We calculated the formation energy and band gap of 7 crystals that contain oxygen with PBE, using VASP. The values are collected below.

```
crystal	formation energy (eV/atom)	band gap (eV)
HfO2 (C2/m)	-3.53	4.870
NdYO3 (P3m1)	-3.42	0.522
RbLaZr2O6 (Amm2)	-3.20	3.195
Ba3Hf2TaO9 (P4/mmm)	-3.20	0.000
SrMnSO (Pmmm)	-1.47	0.000
WSeO6 (P4/mmm)	-1.00	0.000
PtIrO4 (P-42_1m)	-0.62	0.000
```

The formation energy and the band gap tend to move in opposite directions: where the formation energy is higher, the band gap is usually smaller. RbLaZr2O6 goes against this tendency. Its formation energy is higher than that of NdYO3 (-3.20 eV/atom against -3.42 eV/atom), yet its band gap is larger (3.195 eV against 0.522 eV). At the two ends of the formation energy range are PtIrO4, with -0.62 eV/atom, and HfO2, with -3.53 eV/atom.